### Values of Debye temperature, static permittivity, birefringence and refractive index in crystals of space group P3m1

Below are 8 crystals of space group P3m1 with their Debye temperature, static permittivity, birefringence and refractive index, each calculated with r2SCAN using the unnamed plane-wave code.

```
crystal      elastic Debye temperature (K)  static relative permittivity  birefringence, extraordinary less ordinary index  long-wavelength refractive index
SiSnC2                               670.5                         11.38                                              0.14                              2.79
ScAl3Ga2N6                           693.1                          9.68                                              0.00                              2.24
Al3As2P                              446.7                          9.96                                              0.00                              2.81
Rb2KTa2NbO9                          311.7                         44.27                                             -0.06                              2.20
Rb2KTa3O9                            341.2                         80.50                                             -0.03                              2.20
GeC                                  753.5                         10.56                                              0.04                              2.75
GaAlN2                               757.0                          8.94                                              0.03                              2.18
ZrZnN2                               544.4                         36.52                                             -0.29                              2.82
```

The Debye temperature and the static permittivity mostly run in opposite directions: a higher Debye temperature usually comes with a lower static permittivity. Compared with Al3As2P, SiSnC2 has a higher Debye temperature (670.5 K against 446.7 K) and still a static permittivity that is higher (11.38 against 9.96).